The maximum zone-centre phonon frequency without LO shift, elastic constant C11 and shear modulus of crystals of two elements from calculation

Table 1 lists the maximum zone-centre phonon frequency without LO shift, elastic constant C11 and shear modulus of 14 crystals of two elements. I calculated all values with PET-OMat-S in UPET.

| crystal | max. phonon at Γ, no LO shift (cm⁻¹) | C11 (GPa) | shear modulus (GPa) |
|---|---|---|---|
| Al3Fe4 (I4/mmm) | 368.17 | 153 | 63.38 |
| AuPt7 (Fm-3m) | 187.12 | 265 | 44.35 |
| Nb3Al5 (P4/mmm) | 316.27 | 181 | 59.78 |
| ThFe2 (cubic Laves) | 216.08 | 82 | 13.08 |
| RuRe (P3m1) | 213.32 | 501 | 158.07 |
| KF (rock salt) | 168.22 | 60 | 16.96 |
| Si9C (I-4) | 673.26 | 177 | 68.28 |
| ThSb2 (P4/nmm) | 134.20 | 117 | 28.42 |
| HgS (P6_3mc) | 268.00 | 71 | 16.60 |
| Pt5Ir4 (I4/mmm) | 164.51 | 392 | 100.46 |
| Na3As (P6_3/mmc) | 200.56 | 42 | 12.40 |
| Ni7Si4 (P-6m2) | 426.20 | 309 | 59.38 |
| YAl3 (Cu3Au type) | 287.30 | 146 | 55.31 |
| Si3As4 (P6_3/m) | 388.56 | 69 | 17.52 |

The maximum zone-centre phonon frequency without LO shift and the shear modulus show no consistent relation across these crystals. The mean maximum zone-centre phonon frequency without LO shift is 496.01 cm⁻¹ among the 3 crystals that contain silicon and 229.43 cm⁻¹ among those that do not.